## Crystals of space group P-62m: calculated minimum direct gaps

For this exercise we took 10 crystals of space group P-62m and calculated their minimum direct gaps with r2SCAN, using VASP. The results are in the table. Before these calculations, the crystal structures had been relaxed with PBEsol. The mean atomic mass in the table was not a result of the calculations. It followed directly from the chemical formula.

| crystal | mean atomic mass (u) | minimum direct gap (eV) |
|---|---|---|
| CaLiP | 26 | 1.7 |
| NaS | 28 | 2.1 |
| K5AgS3 | 44 | 1.6 |
| NaSrP | 47 | 1.8 |
| K5AgSe3 | 60 | 1.5 |
| NaSrAs | 62 | 1.5 |
| NaSrSb | 77 | 1.4 |
| Y3Te3N | 95 | 0.7 |
| BaNaBi | 123 | 0.9 |
| Lu3Te3N | 132 | 0.8 |

Of all the crystals, NaS had the largest minimum direct gap (2.1 eV), while Y3Te3N had the smallest (0.7 eV). Next we compared the minimum direct gap with the mean atomic mass. Crystals with a larger minimum direct gap mostly had a lower mean atomic mass, though not in every case. The trend did not hold for every pair. NaS had the larger minimum direct gap (2.1 eV against 1.7 eV), yet its mean atomic mass (28 u) was higher than that of CaLiP (26 u). The minimum direct gap decreased steadily along the series NaSrP 1.8 eV, NaSrAs 1.5 eV, NaSrSb 1.4 eV, where one element went down its group of the periodic table.